# Crystals of space group Fm-3m that contain sodium: calculated lattice parameter a, Poisson's ratio, Young's modulus and band gap

The following table reports calculated values of the lattice parameter a, Poisson's ratio, Young's modulus and band gap for 7 crystals of space group Fm-3m that contain sodium, obtained at the PBE level in SIESTA 5.4.2.

| crystal | a (Å) | Poisson's ratio | Young's modulus (GPa) | band gap (eV) |
|---|---|---|---|---|
| NaPF6 | 7.88 | 0.31 | 36 | 6.8 |
| NaSbF6 | 8.50 | 0.35 | 23 | 4.3 |
| K3Na | 9.73 | 0.32 | 8 | 0.0 |
| Na2LiAlF6 | 7.63 | 0.24 | 89 | 6.6 |
| KNa3 | 8.85 | 0.34 | 7 | 0.0 |
| NaAsF6 | 8.19 | 0.36 | 21 | 4.4 |
| Cs2NaGaF6 | 8.82 | 0.28 | 49 | 5.7 |

Na2LiAlF6 has the lowest Poisson's ratio in the table, 0.24, whereas that of NaAsF6, 0.36, is the highest. The data suggest that the Poisson's ratio is generally lower in crystals whose Young's modulus is higher. One departure from the trend concerns NaSbF6 and K3Na. Although the Young's modulus of NaSbF6 is higher, at 23 GPa compared with 8 GPa, its Poisson's ratio is higher, 0.35 against 0.32.